The table below lists the maximum atomic spin moment and gap between filled and empty levels of 8 point defects in crystals that contain aluminium. I calculated all values with PBE in Quantum ESPRESSO.

```
crystal    crystal structure                             defect  max. spin moment of an atom (μB)  gap between filled and empty levels (eV)
Al4GaP5                  I-4       Al vacancy, cell of 29 atoms                             0.281                                     0.000
ScAlN2                    Cm                           16.7% Sr                             0.305                                     0.000
Ba2TaAlO6             P4/mmm         Pb-doped, cell of 40 atoms                             0.128                                     0.000
AlInP2                 P-4m2         Pb-doped, cell of 32 atoms                             0.090                                     0.000
AlGa2N3                 P3m1  Ga interstitial, cell of 37 atoms                             0.046                                     0.221
ScAlO3                    Cm                             25% Ti                             0.464                                     0.338
AlGaO3                  C2/m                            5.56% N                             0.477                                     0.572
AlInO3                  Imma                            16.7% N                             0.626                                     0.737
```

I see a general tendency for the gap between filled and empty levels to be larger when the maximum atomic spin moment is larger. It is a tendency, not a law. The tendency does not hold for the Al vacancy in Al4GaP5 compared with the Ga interstitial in AlGa2N3. Although the maximum atomic spin moment of the Al vacancy in Al4GaP5 is larger (0.281 μB against 0.046 μB), its gap between filled and empty levels, 0.000 eV, is smaller than the 0.221 eV of the Ga interstitial in AlGa2N3. Averaging the gap between filled and empty levels gives 0.412 eV for the 4 crystals that contain oxygen and 0.055 eV for all the others.